Each row is one of 8 point defects in crystals that contain sodium, and the columns give the defect formation energy and density of states near the Fermi level. The numbers are calculated, using PBE as implemented in Quantum ESPRESSO.

```
crystal     crystal structure                                              defect  defect formation energy (eV)  DOS within 0.4 eV of the Fermi level (states/eV per atom)
Na2TaZnO4               P-6m2                 Na-on-Zn antisite, cell of 32 atoms                        -1.470                                                       0.11
NaAu2             cubic Laves                 Na-on-Au antisite, cell of 24 atoms                        -0.157                                                       0.25
NaAg2             cubic Laves                    O interstitial, cell of 25 atoms                        -0.732                                                       0.28
NaCd3                   Fm-3m         Cd vacancy (next to 8 Cd), cell of 31 atoms                         0.885                                                       0.34
NaBi                   P4/mmm                        Na vacancy, cell of 31 atoms                         0.384                                                       0.43
Na4PtRuSb4               C2/m  Pt-on-Na antisite (15-fold site), cell of 30 atoms                         0.544                                                       0.49
NaLiPt4                 F-43m                 Pt-on-Li antisite, cell of 24 atoms                         2.692                                                       0.59
Ba6NaSc                 P-6m2                   Sc interstitial, cell of 25 atoms                         1.279                                                       1.84
```

Of all the crystals here, the Sc interstitial in Ba6NaSc has the highest density of states near the Fermi level, at 1.84 states/eV per atom, and the Na-on-Zn antisite in Na2TaZnO4 has the lowest, at 0.11 states/eV per atom. Roughly speaking, the crystals that have the higher density of states near the Fermi level are also the ones with the higher defect formation energy, though there are exceptions. The O interstitial in NaAg2 and the Na-on-Au antisite in NaAu2 go against the trend. The O interstitial in NaAg2 has the higher density of states near the Fermi level of the two (0.28 states/eV per atom versus 0.25 states/eV per atom), but its defect formation energy of -0.732 eV is lower than the -0.157 eV we get for the Na-on-Au antisite in NaAu2.